This table brings together 8 crystals that contain titanium and reports their density, density of states near the Fermi level, net spin moment per atom and degree of spin polarisation near the Fermi level, which we compute with WC in SIESTA 5.4.2.

| crystal | density (g/cm³) | DOS within 0.2 eV of the Fermi level (states/eV per atom) | net moment per atom (μB) | degree of spin polarisation (%) |
|---|---|---|---|---|
| TiAg (CsCl type) | 7.6 | 0.859 | 0.520 | 3.0 |
| TiSn (P6_3mc) | 5.8 | 1.010 | 0.445 | 3.3 |
| TiAu (CsCl type) | 12.1 | 1.249 | 0.445 | 25.5 |
| Ti2FeRuO6 (R3) | 5.7 | 0.534 | 0.397 | 98.0 |
| TiVO4 (Cmmm) | 4.5 | 0.466 | 0.167 | 99.5 |
| TiNbO4 (I-4m2) | 4.7 | 0.636 | 0.092 | 44.5 |
| Y3TiO6 (P-62m) | 4.0 | 0.477 | 0.070 | 68.2 |
| Sc3TiO6 (P-62m) | 3.3 | 0.478 | 0.054 | 53.0 |

- The density and the density of states near the Fermi level mostly rise together in this table.
- Compare TiVO4 with Sc3TiO6: the density of TiVO4, 4.5 g/cm³, exceeds that of Sc3TiO6, 3.3 g/cm³, yet the density of states near the Fermi level of TiVO4, 0.466 states/eV per atom, is lower than the 0.478 states/eV per atom of Sc3TiO6.
- TiVO4 has the lowest density of states near the Fermi level of the set and TiAu the highest, with 0.466 states/eV per atom and 1.249 states/eV per atom.
- The density hardly separates TiSn from Ti2FeRuO6, at 5.8 g/cm³ and 5.7 g/cm³, while the density of states near the Fermi level does, at 1.010 states/eV per atom and 0.534 states/eV per atom.
- A mean density of states near the Fermi level of 0.518 states/eV per atom characterizes the 5 crystals that contain oxygen, while the remaining crystals average 1.039 states/eV per atom.